# Substitution energy, distance to the site's neighbours and change in volume per atom, calculated for selenium-doped crystals

Below are 9 selenium-doped crystals with their substitution energy, distance to the site's neighbours and change in volume per atom. All values were calculated with MACE-MPA-0 using MACE.

| crystal | crystal structure | defect | substitution energy (eV) | mean distance to neighbours (Å) | change in volume (%) |
|---|---|---|---|---|---|
| GaIn2Sb2As | P3m1 | Se-doped, cell of 24 atoms | -0.6 | 2.7450 | -0.92 |
| Cs2BrCl | R-3m | Se-doped, cell of 28 atoms | 2.3 | 3.5714 | 0.53 |
| TaNbN2 | Pmm2 | Se-doped, cell of 24 atoms | 4.5 | 2.4281 | 5.24 |
| NiS2 | Pa-3 | Se-doped, cell of 24 atoms | 0.1 | 2.3798 | 1.11 |
| Ge | P4_32_12 | Se-doped, cell of 48 atoms | -0.3 | 2.6527 | 0.14 |
| NbP | I4_1md | Se-doped, cell of 36 atoms | 1.2 | 2.5652 | 0.73 |
| RbI | rock salt | Se-doped, cell of 32 atoms | 1.5 | 3.4097 | -0.34 |
| SiB3 | Imma | Se-doped, cell of 64 atoms | -0.3 | 2.0308 | 0.20 |
| BaRuO3 | R-3m | Se-doped, cell of 30 atoms | 3.4 | 2.3837 | 5.63 |

Se-doped BaRuO3 has the largest change in volume per atom (5.63 %), while Se-doped GaIn2Sb2As has the smallest change in volume per atom (-0.92 %). As a tendency, a larger change in volume per atom goes with a higher substitution energy. Se-doped NiS2 and Se-doped Cs2BrCl run against this: Se-doped NiS2 has the larger change in volume per atom (1.11 % against 0.53 %), yet its substitution energy is lower, 0.1 eV against 2.3 eV. Only neutral defects are considered, with atoms exchanged with the pure elements.